This entry collects the density, shear modulus, longitudinal speed of sound and band gap of 12 crystals that contain phosphorus. All values come from AM05 calculations run in SIESTA.

| crystal | density (g/cm³) | shear modulus (GPa) | longitudinal speed of sound (km/s) | band gap (eV) |
|---|---|---|---|---|
| NbP (I4_1md) | 6.6 | 113.85 | 7.343 | 0.0 |
| GaB3P4 (P-43m) | 3.4 | 111.97 | 9.163 | 0.3 |
| GaBP2 (P-4m2) | 3.8 | 84.36 | 7.776 | 0.3 |
| AlP (zinc blende) | 2.3 | 46.09 | 7.897 | 1.5 |
| Al4AsP3 (P-4m2) | 2.7 | 44.59 | 7.199 | 1.3 |
| LiLaCdP2 (Pmmm) | 5.5 | 41.31 | 4.773 | 0.0 |
| Ta2SbPS2 (Cm) | 8.6 | 40.80 | 4.085 | 0.0 |
| Al2SbP (P-4m2) | 3.4 | 36.75 | 5.761 | 0.6 |
| GaIn3P4 (P-43m) | 4.6 | 35.95 | 5.026 | 0.9 |
| InP (wurtzite) | 4.7 | 32.17 | 4.781 | 0.7 |
| K4HgAsP (R3m) | 3.0 | 9.10 | 3.149 | 1.0 |
| CsK2P (Heusler) | 3.0 | 8.88 | 3.117 | 1.2 |

Of the crystals in the table, NbP has the highest shear modulus, at 113.85 GPa, and CsK2P has the lowest, at 8.88 GPa. There is a broad tendency for the longitudinal speed of sound to follow the shear modulus, so that a higher shear modulus mostly comes with a higher longitudinal speed of sound. Among the crystals that break the pattern are NbP and AlP, where a higher shear modulus for NbP (113.85 GPa against 46.09 GPa) goes with a lower longitudinal speed of sound (7.343 km/s against 7.897 km/s). The same pattern is broken again by LiLaCdP2 and Al2SbP. Here LiLaCdP2 shows the higher shear modulus (41.31 GPa, while Al2SbP has 36.75 GPa), and still the longitudinal speed of sound of LiLaCdP2, 4.773 km/s, is lower than the 5.761 km/s of Al2SbP. Separating out the 3 crystals that contain gallium gives a mean shear modulus of 77.43 GPa for that group and 41.50 GPa for the remainder.